Films that contain selenium and their ionisation energy, band gap and electron affinity

For 13 films that contain selenium, ionisation energy, band gap and electron affinity were calculated with GPAW at the PBE level, and the results are collected below. Before these calculations, all structures were relaxed with PBEsol.

| crystal | crystal structure | film | ionisation energy (eV) | band gap (eV) | electron affinity (eV) |
|---|---|---|---|---|---|
| Mg4TeSeS2(11-20) | P3m1 | 6.3 Å | 5.8 | 2.60 | 3.2 |
| Zn2SeS(11-20) | R3m | 5.8 Å | 5.8 | 2.22 | 3.6 |
| ZnHgSe2(11-20) | P3m1 | 4.1 Å | 5.7 | 2.19 | 3.5 |
| ZnCdSe2(11-20) | R3m | 4.1 Å | 5.7 | 2.12 | 3.6 |
| GaCuSeS(010) | Cc | 7.7 Å | 5.2 | 1.32 | 3.9 |
| Ti4SeO7(100) | – | 12 Å, Se at the surface | 6.5 | 1.18 | 5.3 |
| Te8Se(100) | C2 | 7.4 Å | 4.8 | 0.79 | 4.0 |
| Hg3Te2Se(11-20) | P3m1 | 6.8 Å | 4.9 | 0.78 | 4.1 |
| Pb3TeSe2(110) | I4/mmm | 12.5 Å | 4.3 | 0.73 | 3.6 |
| Hg2TeSe(11-20) | R3m | 6.7 Å | 5.0 | 0.73 | 4.3 |
| GeSe(11-20) | R3m | 15.7 Å | 4.6 | 0.61 | 4.0 |
| Ge3TeSeS(11-20) | P3m1 | 9.9 Å | 4.7 | 0.58 | 4.1 |
| MgCdSe2(11-20) | R-3m | 7.9 Å | 5.1 | 0.55 | 4.5 |

Ranked by ionisation energy, Ti4SeO7(100) stands at the top with 6.5 eV and Pb3TeSe2(110) at the bottom with 4.3 eV. As a rule, a larger band gap goes along with a higher ionisation energy in this table. The trend does not hold for Pb3TeSe2(110) and MgCdSe2(11-20). Although Pb3TeSe2(110) has the larger band gap (0.73 eV against 0.55 eV), its ionisation energy is lower: 4.3 eV against 5.1 eV. The 3 crystals that contain zinc have a mean ionisation energy of 5.7 eV, and the others one of 5.1 eV.